This table collects calculated change in volume per atom, distance to the site's neighbours and density of states near the Fermi level for 13 point defects in crystals that contain tellurium, obtained with LDA in CP2K.

| crystal | crystal structure | defect | change in volume (%) | mean distance to neighbours (Å) | DOS within 0.4 eV of the Fermi level (states/eV per atom) |
|---|---|---|---|---|---|
| Mo4Te5Se3 | Pm | 12.5% In | 2.0 | 2.8819 | 0.40 |
| MoTe2 | P2_1/m | 6.25% Bi | -0.6 | 2.8108 | 0.35 |
| GaGe2SbTe5 | P3m1 | 12.5% In | 0.9 | 2.9773 | 0.31 |
| In2PTe | R-3m | Se-doped, cell of 28 atoms | 1.3 | 2.8787 | 0.23 |
| Ti2Sn2Te3S5 | Pm | 20% Cl | 3.5 | 2.7382 | 0.35 |
| GeSb2Te2Se2 | R-3m | As-doped, cell of 28 atoms | -0.3 | 2.8682 | 0.33 |
| GeSb2Te4 | R-3m | 6.25% I, +1.5% biaxial strain in the (0001) plane | 1.1 | 3.2392 | 0.43 |
| GaIn2Te2Se | P3m1 | 25% Pb | 2.2 | 3.1597 | 0.36 |
| Ga3Te4 | Fd-3m | 16.7% Zn | -1.4 | 2.6214 | 0.27 |
| SnTeS | P3m1 | 8.33% Ga | 1.5 | 2.8378 | 0.32 |
| GaTe | P6_3/mmc | Zn-doped, cell of 32 atoms | -1.2 | 2.5453 | 0.10 |
| TiTe2 | CdI2 type | 5.56% Bi, −1.6% biaxial strain in the (0001) plane | -0.1 | 2.8494 | 0.52 |
| Ti2TeSe2S | P-3m1 | 8.33% P | -0.4 | 2.3597 | 0.59 |

Ti2TeSe2S with 8.33% P has the highest density of states near the Fermi level in the set, 0.59 states/eV per atom, while Zn-doped GaTe has the lowest density of states near the Fermi level, 0.10 states/eV per atom. No clear trend links the density of states near the Fermi level to the change in volume per atom here. Crystals that contain titanium, 3 in number, have a mean density of states near the Fermi level of 0.49 states/eV per atom, while the rest average 0.31 states/eV per atom.